**Distance to the site's neighbours and substitution energy for a set of point defects in crystals that contain indium**

Below you will find 8 point defects in crystals that contain indium, together with their distance to the site's neighbours and substitution energy. These numbers were calculated using MACE and MACE-MPA-0+D3(BJ).

| crystal | crystal structure | defect | mean distance to neighbours (Å) | substitution energy (eV) |
|---|---|---|---|---|
| GaInN2 | R3m | Pb-doped, cell of 28 atoms | 2.2953 | 2.5 |
| AlIn3O6 | R3 | Zn-doped, cell of 40 atoms | 2.1167 | 4.7 |
| InTe | P6_3/mmc | Cd-doped, cell of 32 atoms | 2.8231 | 0.3 |
| GaIn5S6 | – | Ge-doped, sheet, cell of 36 atoms | 2.4075 | 0.8 |
| InSb | zinc blende | Cd-doped, cell of 32 atoms | 2.8100 | 0.2 |
| GaInTe2 | P-6m2 | Fe-doped, cell of 32 atoms | 2.5246 | 1.6 |
| Ga4In2AsP5 | Cm | Hf-doped, cell of 24 atoms | 2.4911 | −0.2 |
| Na3InP2O8 | C2/m | N-doped, cell of 42 atoms | 1.6001 | 4.6 |

As a rule, crystals with a larger distance to the site's neighbours have a lower substitution energy, though there are exceptions. Compare Cd-doped InTe with Hf-doped Ga4In2AsP5. Although Cd-doped InTe has the larger distance to the site's neighbours of the two (2.8231 Å and 2.4911 Å), its substitution energy of 0.3 eV is higher than the −0.2 eV of Hf-doped Ga4In2AsP5. The substitution energy ranges from −0.2 eV for Hf-doped Ga4In2AsP5 up to 4.7 eV for Zn-doped AlIn3O6.

Each defect is neutral, and its energy is given for atoms exchanged with the pure elements.